Calculations with PET-MAD-S 1.6+D3(BJ) in UPET were made for 18 crystals of space group Imm2, and the mean nearest-neighbour distances obtained from them are listed below. The column with the mean atomic mass did not come from the calculations but from the formulas.

| crystal | mean atomic mass (u) | mean nearest-neighbour distance (Å) |
|---|---|---|
| AlBN2 | 16.45 | 1.6203 |
| ScAlGaN3 | 30.61 | 2.0537 |
| AlGa2N3 | 34.74 | 1.9027 |
| ScGaInN3 | 45.25 | 2.1528 |
| AlIn2N3 | 49.77 | 1.9768 |
| Zn2CdS3 | 56.56 | 2.3538 |
| Ga5As3P2 | 63.53 | 2.3803 |
| ZrTiPb2O6 | 64.95 | 2.0288 |
| WMo3Se2S6 | 68.50 | 2.4215 |
| Mo2TeS3 | 69.28 | 2.4521 |
| TaNbN2 | 75.47 | 2.2107 |
| In3AsPN | 77.39 | 2.3927 |
| Ga2InAs3 | 79.84 | 2.4697 |
| AlIn2As3 | 80.23 | 2.5037 |
| In3SbP2 | 88.03 | 2.5871 |
| Cd2HgTe2S | 118.78 | 2.6955 |
| MgHg2Te2S | 118.79 | 2.6611 |
| Cd2HgTe2Se | 126.60 | 2.7447 |

Crystals with a larger mean nearest-neighbour distance tended to have a higher mean atomic mass as well. An exception was found in ScAlGaN3 and AlIn2N3. Although the mean nearest-neighbour distance was larger for ScAlGaN3 (2.0537 Å) than for AlIn2N3 (1.9768 Å), the mean atomic mass of ScAlGaN3 was lower: 30.61 u against 49.77 u. Of all the crystals listed, Cd2HgTe2Se had the largest mean nearest-neighbour distance and AlBN2 the smallest.